The longitudinal speed of sound, elastic constant C11 and minimum optical phonon frequency of crystals of four elements

Using SevenNet, the longitudinal speed of sound, elastic constant C11 and minimum optical phonon frequency of 13 crystals of four elements were calculated with SevenNet-0. The results are set out in the table below.

\begin{tabular}{lrrr}
\hline
crystal & longitudinal speed of sound (km/s) & C11 (GPa) & min. optical phonon at Γ (cm⁻¹) \\
\hline
Nb2WCN2 (P3m1) & 6.48 & 420.0 & 87.23 \\
Mg2CuAgAs2 (P-4m2) & 4.04 & 100.7 & 49.16 \\
YSc2AlO6 (P-6m2) & 7.45 & 219.2 & -157.26 \\
AlIn2As2P (I-4m2) & 4.46 & 96.5 & 68.09 \\
In6IrSi2O8 (Fm-3m) & 4.18 & 119.6 & -25.37 \\
LuYO2F2 (R3m) & 5.55 & 231.3 & 111.32 \\
HfSnSO2 (P4/mmm) & 5.44 & 327.4 & -122.61 \\
TiV2CN2 (P-6m2) & 7.57 & 420.6 & 40.31 \\
Ti2VCN2 (P-3m1) & 8.83 & 416.7 & 104.96 \\
Ga4SbAsP2 (P-42m) & 4.45 & 86.4 & 71.49 \\
Zr2Hf2NbN5 (R3m) & 6.36 & 394.8 & 72.53 \\
BaSnSO2 (P4/mmm) & 5.45 & 178.6 & -109.30 \\
SrMoSnO6 (P312) & 4.91 & 161.9 & 68.74 \\
\hline
\end{tabular}

- There is a tendency for longitudinal speed of sound and elastic constant C11 to go together: a higher longitudinal speed of sound generally comes with a higher elastic constant C11.
- Not every pair fits, however. For YSc2AlO6 and HfSnSO2 the longitudinal speed of sound is 7.45 km/s and 5.44 km/s, and the elastic constant C11 is 219.2 GPa and 327.4 GPa, so the higher longitudinal speed of sound here goes with the lower elastic constant C11.
- Compare HfSnSO2 and BaSnSO2. Their longitudinal speed of sound is almost equal, at 5.44 km/s and 5.45 km/s, whereas the elastic constant C11 is 327.4 GPa for the one and 178.6 GPa for the other.
- The longitudinal speed of sound ranges from 4.04 km/s for Mg2CuAgAs2 to 8.83 km/s for Ti2VCN2.

By convention, imaginary phonon frequencies are printed here as negative numbers. Any such value tells us that the structure is not stable in this form. The calculations leave open whether each of these crystals can be made, and some of them have so far existed only on paper.